Below are the density and mean nearest-neighbour distance of 17 crystals of space group Pmm2 that contain selenium. These were computed, not measured. We used r2SCAN as run in the unnamed code. No calculation was needed for the mean atomic mass. The formula fixed it.

```
crystal,density (g/cm³),mean nearest-neighbour distance (Å),mean atomic mass (u)
W3SeO12,6.347,1.763,51
BeCdSeS,4.627,2.291,58
InCuSeS,5.260,2.389,72
Zn4TeSe2S,5.174,2.422,72
ZnHgSeS,6.466,2.439,94
MgZn5Se6,4.899,2.462,69
Ru2AsSe,8.904,2.477,89
RbYSeO,3.692,2.481,67
Zr3TiSe8,4.785,2.569,79
Hg4SeS3,7.548,2.579,122
RbLaSeO,4.123,2.606,80
CdPbSeS,5.576,2.667,108
HgPbSeS,6.632,2.682,130
InAgTeSe,5.758,2.684,107
CdHgTeSe,6.697,2.722,130
HgPbTeSe,6.755,2.812,154
Na2AgAuTeSe,6.569,2.907,93
```

- We saw a tendency in the table. Where the mean nearest-neighbour distance was larger, the mean atomic mass was mostly higher too.
- Compare Zr3TiSe8 with ZnHgSeS. The mean nearest-neighbour distance of Zr3TiSe8 was 2.569 Å, that of ZnHgSeS was 2.439 Å. The mean atomic mass came to 79 u and 94 u. So the mean atomic mass of Zr3TiSe8 was lower, against the tendency.
- The largest mean nearest-neighbour distance belonged to Na2AgAuTeSe. It came to 2.907 Å. The smallest belonged to W3SeO12, at 1.763 Å.